## Data memo: distance to the site's neighbours, substitution energy and change in volume per atom of point defects in crystals that contain arsenic

This table collects distance to the site's neighbours, substitution energy and change in volume per atom for 11 point defects in crystals that contain arsenic, all obtained from PET-MAD-S 1.6 calculations in UPET.

| crystal | crystal structure | defect | mean distance to neighbours (Å) | substitution energy (eV) | change in volume (%) |
|---|---|---|---|---|---|
| In7Sb3As4 | C2 | Cd-doped, cell of 28 atoms | 2.68 | 0.598 | -0.35 |
| In2CuAsSe2 | I-4m2 | Sb-doped, cell of 30 atoms | 2.65 | 1.541 | 1.26 |
| In4AsP3 | P-43m | Si-doped, cell of 32 atoms | 2.55 | 1.602 | 0.45 |
| Ga3AsP2 | Cmc2_1 | Sn-doped, cell of 24 atoms | 2.53 | 1.092 | 2.28 |
| Ga2AsN | R3m | S-doped, cell of 28 atoms | 2.51 | -1.473 | 4.73 |
| GaInAs2 | P3m1 | Al-doped, −1.5% biaxial strain in the (0001) plane, cell of 36 atoms | 2.50 | -0.351 | -0.04 |
| Mg2AsI | P3m1 | Li-doped, −0.75% biaxial strain in the (0001) plane, cell of 36 atoms | 2.47 | 1.139 | -0.31 |
| Al3Ga4As7 | Cm | Ge-doped, cell of 28 atoms | 2.47 | 1.362 | 0.32 |
| Al2In2AsP3 | Pmm2 | Ge-doped, cell of 32 atoms | 2.39 | 1.663 | 0.10 |
| Ga2In2AsP3 | R3m | Ge-doped, cell of 32 atoms | 2.38 | 0.831 | -1.35 |
| Ag3AsS4 | P-43m | Ge-doped, cell of 32 atoms | 2.23 | -1.059 | -0.42 |

Sorting by change in volume per atom gives no clear ordering of the substitution energy. The energies given are for neutral defects. Atoms added or removed are exchanged with the pure elements.